**Calculated band gaps of crystals that contain zinc**

Listed are 7 crystals that contain zinc together with their band gaps. The numbers come from calculations with TPSS, run in VASP. Be aware that the structures were not relaxed with the same method. The relaxation was done earlier with PBE. The mean atomic mass in the table is taken from the formula, not from the calculations.

| crystal | structure | mean atomic mass (u) | band gap (eV) |
|---|---|---|---|
| ZnO | rock salt | 41 | 0.7 |
| MgZn2SnO4 | P-42m | 42 | 0.7 |
| La2Zr3ZnO10 | I-4m2 | 49 | 2.9 |
| ZnS | P3_121 | 49 | 0.0 |
| MgZnSeS | Pmm2 | 50 | 2.2 |
| MgZn2Cd2Se5 | C2/m | 77 | 0.0 |
| ZnTe | wurtzite | 96 | 1.3 |

If you sort the entries by mean atomic mass, the band gap does not follow any clear pattern.